## Minimum optical phonon frequency and bulk modulus across crystals of space group Imm2

PET-OMat-S calculations in UPET gave the minimum optical phonon frequency and bulk modulus listed here for 10 crystals of space group Imm2.

| crystal | min. optical phonon at Γ (cm⁻¹) | bulk modulus (GPa) |
|---|---|---|
| BeHg2Te3 | 24 | 38.9 |
| GaInBAs3 | 58 | 70.1 |
| Ge9C | 64 | 65.3 |
| Al2GaSb2As | 64 | 50.9 |
| ZrHf2V | 70 | 97.0 |
| Al5As2P3 | 81 | 75.7 |
| Al3As2P | 95 | 71.8 |
| AlGa2P3 | 101 | 77.2 |
| TaNbMo2 | 156 | 217.8 |
| Si2Ge3SnN8 | 174 | 221.1 |

Crystals with a higher bulk modulus mostly have a higher minimum optical phonon frequency as well. One exception is ZrHf2V compared with Al3As2P: a higher bulk modulus (97.0 GPa against 71.8 GPa), but a lower minimum optical phonon frequency (70 cm⁻¹ against 95 cm⁻¹).